Below are 7 tellurium vacancies. For each one the table gives the maximum shift of a host atom, gap between filled and empty levels and outward shift of the neighbours, as calculated with LDA in SIESTA.

| crystal | crystal structure | defect | max. shift of a host atom (Å) | gap between filled and empty levels (eV) | mean outward shift of neighbours (Å) |
|---|---|---|---|---|---|
| GaTlGe2Te2 | R3m | Te vacancy (next to 3 Tl), cell of 23 atoms | 1.0 | 0.000 | −0.20 |
| Zn5CdTe3S3 | P3m1 | Te vacancy (next to 4 Zn), cell of 35 atoms | 0.7 | 0.000 | −0.46 |
| AsPTe3 | – | Te vacancy (next to 3 P), sheet, cell of 29 atoms | 0.3 | 0.157 | −0.04 |
| Te | P3_121 | Te vacancy, cell of 26 atoms | 0.2 | 0.000 | −0.19 |
| MoTeSe | P-6m2 | Te vacancy, cell of 23 atoms | 0.1 | 0.137 | −0.11 |
| MoTe2 | P6_3/mmc | Te vacancy, cell of 23 atoms | 0.1 | 0.074 | −0.09 |
| BiSbTe3 | R-3m | Te vacancy (next to 6 Sb), cell of 29 atoms | 0.1 | 0.041 | −0.11 |

In most cases, the crystals with a larger outward shift of the neighbours also show a larger gap between filled and empty levels. Exceptions exist. For the Te vacancy in MoTe2, the outward shift of the neighbours is −0.09 Å and the gap between filled and empty levels 0.074 eV, for the Te vacancy in MoTeSe they are −0.11 Å and 0.137 eV, so the outward shift of the neighbours of the Te vacancy in MoTe2 is larger while its gap between filled and empty levels is smaller. The largest outward shift of the neighbours in the table belongs to the Te vacancy in AsPTe3 (−0.04 Å). The smallest outward shift of the neighbours belongs to the Te vacancy in Zn5CdTe3S3 (−0.46 Å).